### Computed mean nearest-neighbour distance and minimum direct gap for single layers

The table below lists the mean nearest-neighbour distance and minimum direct gap of 8 single layers, as calculated with RPBE in VASP.

```
crystal    mean nearest-neighbour distance (Å)  minimum direct gap (eV)
GeSnTe2                                  2.851                      1.0
TiTeSe                                   2.674                      0.7
MoTeSe                                   2.659                      1.2
MoTeS                                    2.544                      1.3
W2TeS3                                   2.475                      1.5
Mo2TeS3                                  2.472                      1.4
Ga2SeS                                   2.453                      2.0
Hf2BrN2Cl                                2.378                      2.4
```

The minimum direct gap tends to decrease as the mean nearest-neighbour distance increases. Crystals whose mean nearest-neighbour distance is larger mostly show a smaller minimum direct gap. One exception is GeSnTe2, compared with TiTeSe. Although the mean nearest-neighbour distance of GeSnTe2 is larger (2.851 Å against 2.674 Å), its minimum direct gap (1.0 eV) is larger than that of TiTeSe (0.7 eV). Of the crystals in the table, GeSnTe2 has the largest mean nearest-neighbour distance, at 2.851 Å, and Hf2BrN2Cl has the smallest, at 2.378 Å.